We consider here 7 crystals of the CsCl type, whose mean nearest-neighbour distance and density were computed with SCAN in VASP and are listed in the table that follows. The mean atomic mass requires no calculation, being determined by the composition.

```
crystal  mean nearest-neighbour distance (Å)  mean atomic mass (u)  density (g/cm³)
FeCo                                   2.443                    57            8.494
ScAg                                   2.939                    76            6.496
LaAg                                   3.285                   123            7.509
TlBr                                   3.445                   142            7.498
CsK                                    5.007                    86            1.478
RuSi                                   2.509                    65            8.819
YAg                                    3.124                    98            6.963
```

A higher mean atomic mass tends to accompany a larger mean nearest-neighbour distance in this table. Compare LaAg with CsK: the mean atomic mass is higher for LaAg (123 u, against 86 u), whereas the mean nearest-neighbour distance is smaller (3.285 Å, against 5.007 Å).